### Computed density of states near the Fermi level, Fermi velocity, density and minimum optical phonon frequency for crystals that contain tin

This table covers 6 crystals that contain tin. The density of states near the Fermi level, Fermi velocity, density and minimum optical phonon frequency shown for each were computed with SG4, and the runs were done in VASP.

```json
[
  {"crystal": "CoCuAgSn", "structure": "Pmmm", "DOS within 0.2 eV of the Fermi level (states/eV per atom)": 0.64, "mean Fermi velocity (×10⁵ m/s)": 3.67, "density (g/cm³)": 9.997, "min. optical phonon at Γ (cm⁻¹)": 83.43},
  {"crystal": "NiSn", "structure": "NiAs type", "DOS within 0.2 eV of the Fermi level (states/eV per atom)": 0.52, "mean Fermi velocity (×10⁵ m/s)": 6.93, "density (g/cm³)": 8.800, "min. optical phonon at Γ (cm⁻¹)": 141.59},
  {"crystal": "RhSn", "structure": "NiAs type", "DOS within 0.2 eV of the Fermi level (states/eV per atom)": 0.38, "mean Fermi velocity (×10⁵ m/s)": 7.78, "density (g/cm³)": 9.828, "min. optical phonon at Γ (cm⁻¹)": 150.48},
  {"crystal": "PdSn", "structure": "NiAs type", "DOS within 0.2 eV of the Fermi level (states/eV per atom)": 0.46, "mean Fermi velocity (×10⁵ m/s)": 8.20, "density (g/cm³)": 9.491, "min. optical phonon at Γ (cm⁻¹)": 114.00},
  {"crystal": "CuAgPdSn", "structure": "Pmmm", "DOS within 0.2 eV of the Fermi level (states/eV per atom)": 0.37, "mean Fermi velocity (×10⁵ m/s)": 8.81, "density (g/cm³)": 10.394, "min. optical phonon at Γ (cm⁻¹)": 67.94},
  {"crystal": "AuSn", "structure": "NiAs type", "DOS within 0.2 eV of the Fermi level (states/eV per atom)": 0.32, "mean Fermi velocity (×10⁵ m/s)": 11.35, "density (g/cm³)": 11.704, "min. optical phonon at Γ (cm⁻¹)": 55.48}
]
```

In this table, RhSn has the highest minimum optical phonon frequency, at 150.48 cm⁻¹, and AuSn the lowest, at 55.48 cm⁻¹. In general, crystals with a higher minimum optical phonon frequency have a lower density, although the relation is only approximate. One exception is RhSn, with a minimum optical phonon frequency of 150.48 cm⁻¹ and a density of 9.828 g/cm³, compared with NiSn, with a minimum optical phonon frequency of 141.59 cm⁻¹ and a density of 8.800 g/cm³. Its minimum optical phonon frequency is higher, but its density is higher.